Using PBEsol in VASP, we calculate the maximum shift of a host atom and defect formation energy for each of 19 hydrogen interstitials in crystals that contain carbon. The table shows the values.

```json
[
  {"crystal": "TaNbC2", "crystal structure": "R-3m", "defect": "H interstitial, cell of 29 atoms", "max. shift of a host atom (Å)": 0.155, "defect formation energy (eV)": 1.64},
  {"crystal": "ZrWC", "crystal structure": "P3m1", "defect": "H interstitial, cell of 28 atoms", "max. shift of a host atom (Å)": 0.052, "defect formation energy (eV)": -0.88},
  {"crystal": "NiCO3", "crystal structure": "R-3c", "defect": "H interstitial, cell of 41 atoms", "max. shift of a host atom (Å)": 0.207, "defect formation energy (eV)": 1.32},
  {"crystal": "SnC", "crystal structure": "P6_3mc", "defect": "H interstitial, cell of 33 atoms", "max. shift of a host atom (Å)": 0.651, "defect formation energy (eV)": 1.82},
  {"crystal": "Al3InC3", "crystal structure": "P-6m2", "defect": "H interstitial, cell of 29 atoms", "max. shift of a host atom (Å)": 0.156, "defect formation energy (eV)": -0.47},
  {"crystal": "TiSi5C6", "crystal structure": "P3m1", "defect": "H interstitial, cell of 49 atoms", "max. shift of a host atom (Å)": 0.146, "defect formation energy (eV)": 0.50},
  {"crystal": "TaSiC2", "crystal structure": "P3m1", "defect": "H interstitial, cell of 37 atoms", "max. shift of a host atom (Å)": 0.210, "defect formation energy (eV)": 0.72},
  {"crystal": "Si4SnC5", "crystal structure": "R3m", "defect": "H interstitial, cell of 41 atoms", "max. shift of a host atom (Å)": 0.268, "defect formation energy (eV)": 1.74},
  {"crystal": "MgH4C4O4", "crystal structure": "C2", "defect": "H interstitial, cell of 27 atoms", "max. shift of a host atom (Å)": 0.541, "defect formation energy (eV)": 2.13},
  {"crystal": "SiC", "crystal structure": "NiAs type", "defect": "H interstitial, cell of 49 atoms", "max. shift of a host atom (Å)": 0.192, "defect formation energy (eV)": 1.40},
  {"crystal": "Ca2Y2As2C", "crystal structure": "P-6m2", "defect": "H interstitial, cell of 29 atoms", "max. shift of a host atom (Å)": 0.164, "defect formation energy (eV)": -0.75},
  {"crystal": "Ta2AlC", "crystal structure": "P6_3/mmc", "defect": "H interstitial, cell of 33 atoms", "max. shift of a host atom (Å)": 0.078, "defect formation energy (eV)": 0.24},
  {"crystal": "Mg3TeC", "crystal structure": "Pm-3m", "defect": "H interstitial, cell of 36 atoms", "max. shift of a host atom (Å)": 0.221, "defect formation energy (eV)": 0.60},
  {"crystal": "Zr2CS", "crystal structure": "P6_3/mmc", "defect": "H interstitial, cell of 33 atoms", "max. shift of a host atom (Å)": 0.179, "defect formation energy (eV)": 0.96},
  {"crystal": "SiSnC2", "crystal structure": "P3m1", "defect": "H interstitial, cell of 33 atoms", "max. shift of a host atom (Å)": 0.205, "defect formation energy (eV)": 2.00},
  {"crystal": "TaC", "crystal structure": "rock salt", "defect": "H interstitial, cell of 33 atoms", "max. shift of a host atom (Å)": 0.140, "defect formation energy (eV)": 1.90},
  {"crystal": "ZrHfCN", "crystal structure": "P3m1", "defect": "H interstitial, cell of 37 atoms", "max. shift of a host atom (Å)": 0.048, "defect formation energy (eV)": 0.46},
  {"crystal": "C", "crystal structure": "I4_1/amd", "defect": "H interstitial, −1% biaxial strain in the (001) plane, cell of 33 atoms", "max. shift of a host atom (Å)": 0.358, "defect formation energy (eV)": 5.38},
  {"crystal": "TiWMoC2", "crystal structure": "R3m", "defect": "H interstitial, cell of 36 atoms", "max. shift of a host atom (Å)": 0.090, "defect formation energy (eV)": -0.52}
]
```

As a tendency, the table pairs a larger maximum shift of a host atom with a higher defect formation energy. The tendency does not hold for the H interstitial in Mg3TeC and the H interstitial in TaC. Although the H interstitial in Mg3TeC has the larger maximum shift of a host atom of the two, 0.221 Å against 0.140 Å, its defect formation energy of 0.60 eV is lower than the 1.90 eV of the H interstitial in TaC. Likewise, the H interstitial in TaSiC2 shows the larger maximum shift of a host atom (0.210 Å, compared with 0.155 Å for the H interstitial in TaNbC2), while its defect formation energy is lower: 0.72 eV against 1.64 eV for the H interstitial in TaNbC2. The maximum shift of a host atom is largest for the H interstitial in SnC, at 0.651 Å, and smallest for the H interstitial in ZrHfCN, at 0.048 Å. The defects carry no charge, and the energies assume exchange of atoms with the pure elements.